Net spin moment per atom and volume per atom of crystals that contain yttrium

The following table holds calculated values. It gives the net spin moment per atom and volume per atom for 18 crystals that contain yttrium. The calculations used PBE in VASP.

| crystal | structure | net moment per atom (μB) | volume per atom (Å³) |
|---|---|---|---|
| NdY | R-3m | 1.96 | 33.60 |
| Y12Co5Bi | Immm | 0.01 | 24.87 |
| YNiSnSb | I-42d | 0.00 | 23.94 |
| YMg4Mn | Cmcm | 0.54 | 22.99 |
| Y5GaNi5 | Cmcm | 0.00 | 19.54 |
| Y2Cr12Sb7 | P3 | 0.02 | 19.07 |
| LaY3Ni4Si4 | P4mm | 0.01 | 18.38 |
| Y3Fe5Ge | Imma | 1.11 | 17.73 |
| LaYMn4Si4 | P4/mmm | 0.70 | 16.37 |
| YFe9Sn4 | I4/mcm | 1.40 | 15.99 |
| YMn6Al6 | Immm | 0.00 | 14.56 |
| Y2Co5Si4 | Cmce | 0.00 | 14.49 |
| YCo2Si | P6_3/mmc | 0.00 | 14.45 |
| YNbMn2O6 | Cc | 1.00 | 13.76 |
| Y3NiC4 | Immm | 0.00 | 13.60 |
| YCo4B | P6/mmm | 0.63 | 12.34 |
| Y2Co7B3 | P6/mmm | 0.32 | 11.61 |
| Y2TiNiO6 | P4/mmm | 0.05 | 11.33 |

The net spin moment per atom does not follow the volume per atom in any clear way here. The volume per atom ranges from 11.33 Å³ for Y2TiNiO6 to 33.60 Å³ for NdY.